# The electron affinity and ionisation energy of sheets that contain titanium

For 9 sheets that contain titanium we have calculated the electron affinity and ionisation energy with HSE06, using VASP, and the results are collected in the following table. The crystal structures used here had been relaxed beforehand with PBE+D3(BJ).

| crystal | form | electron affinity (eV) | ionisation energy (eV) |
|---|---|---|---|
| HfTiN2Cl2 | single layer | 4.794 | 7.0 |
| TiBrN | 2 layers | 5.303 | 6.9 |
| Hf2TiSnS8 | single layer | 5.540 | 6.9 |
| Hf3TiS8 | 2 layers | 5.285 | 6.7 |
| TiIrBr6 | single layer | 4.183 | 6.7 |
| HfTiS4 | single layer | 5.393 | 6.5 |
| TiSe2 | turned 180°, Se over Se | 5.318 | 6.5 |
| TiS2 | single layer | 5.472 | 6.1 |
| TiS3 | 2 layers | 4.720 | 5.8 |

The ionisation energy ranges from 5.8 eV for TiS3 up to 7.0 eV for HfTiN2Cl2. Within this set of crystals, the ionisation energy and the electron affinity vary without any clear connection between them.